We calculated the band gaps of 7 crystals that contain nitrogen with HSE06@PBE as implemented in GPAW, and the table that follows reports the values obtained. As a preliminary step, the crystal structures had been relaxed with r2SCAN, and these structures were then used unchanged. No calculation was needed for the mean atomic mass, which is obtained directly from the chemical formula.

\begin{tabular}{lrrr}
\hline
crystal & structure & band gap (eV) & mean atomic mass (u) \\
\hline
LaZrNO2 & I2\_12\_12\_1 & 3.551 & 55.23 \\
Zn6WMoN8 & Pm & 3.683 & 49.01 \\
AlGa3In2N6 & P3m1 & 1.639 & 45.82 \\
NaAuC2N2 & R-3 & 2.098 & 45.33 \\
AlIn2BN4 & Cm & 1.725 & 40.43 \\
YAl2N3 & P2\_1/m & 2.760 & 30.82 \\
NaNO3 & R3m & 4.686 & 17.00 \\
\hline
\end{tabular}

The calculated band gap reaches its largest value for NaNO3, namely 4.686 eV, and its smallest for AlGa3In2N6, namely 1.639 eV. Comparing the band gap with the mean atomic mass, we find no consistent pattern in these data. Splitting the table into the 3 crystals that contain aluminium and the rest, we obtain mean band gap values of 2.041 eV and 3.505 eV, respectively.